### Density, Fermi velocity and volume per atom of crystals that contain cadmium

For 6 crystals that contain cadmium, the density, Fermi velocity and volume per atom were obtained from PBEsol calculations in VASP and are collected in the following table. The mean atomic mass in the table is not a result of the calculations but follows directly from the chemical formula.

```
crystal   structure  mean atomic mass (u)  density (g/cm³)  mean Fermi velocity (×10⁵ m/s)  volume per atom (Å³)
CdPb           R-3m                159.81           10.136                            11.4                 26.18
MgCdAuSn      F-43m                113.10            9.064                            10.2                 20.72
EuCdCuPd      F-43m                108.58            9.423                             2.4                 19.14
Mg2CdAu     Heusler                 89.50            8.029                            12.8                 18.51
CdHgO2       P4/mmm                 86.25           10.478                             3.6                 13.67
MgCd           R-3m                 68.36            5.338                            12.3                 21.26
```

The density ranges from 5.338 g/cm³ for MgCd to 10.478 g/cm³ for CdHgO2. A higher density is generally accompanied by a lower Fermi velocity, although the trend is not strict. This tendency does not hold for CdPb and MgCdAuSn. Although CdPb has the higher density of the two (10.136 g/cm³ against 9.064 g/cm³), its Fermi velocity, 11.4 ×10⁵ m/s, is higher than that of MgCdAuSn, 10.2 ×10⁵ m/s.